## Change in volume per atom and substitution energy for a set of yttrium-doped crystals

Listed here are the change in volume per atom and substitution energy of 10 yttrium-doped crystals. All values were obtained from PBE calculations run in Quantum ESPRESSO 7.5.

```
crystal	crystal structure	defect	change in volume (%)	substitution energy (eV)
ZrHfO4	P2_1	Y-doped, cell of 24 atoms	2.2	2.3
ZrTiO4	I-4m2	Y-doped, cell of 30 atoms	2.1	2.3
Zr3HfO8	Amm2	Y-doped, cell of 24 atoms	2.0	2.1
ZrO2	P4_2/nmc	Y-doped, cell of 24 atoms	2.0	2.1
Sc2GaIn3N6	P4mm	Y-doped, cell of 48 atoms	1.2	0.4
ScPt3	Cu3Au type	Y-doped, cell of 32 atoms	1.2	0.4
Sr3Ti2O7	I4/mmm	Y-doped, cell of 24 atoms	-0.6	-0.1
LaIn3	Cu3Au type	Y-doped, cell of 32 atoms	-1.1	0.3
SrTiO3	P4/mmm	Y-doped, +1% biaxial strain in the (001) plane, cell of 30 atoms	-1.2	-0.2
Ca2WMoO8	I-4	Y-doped, cell of 24 atoms	-2.2	-0.1
```

Change in volume per atom and substitution energy follow each other loosely: the crystals with a larger change in volume per atom are mostly those with a higher substitution energy. An exception is found for Y-doped Sr3Ti2O7 and Y-doped LaIn3: Y-doped Sr3Ti2O7 has the larger change in volume per atom of the two (-0.6 % against -1.1 %), yet its substitution energy is lower (-0.1 eV against 0.3 eV).

The energies given are for neutral defects, where atoms are exchanged with the pure elements.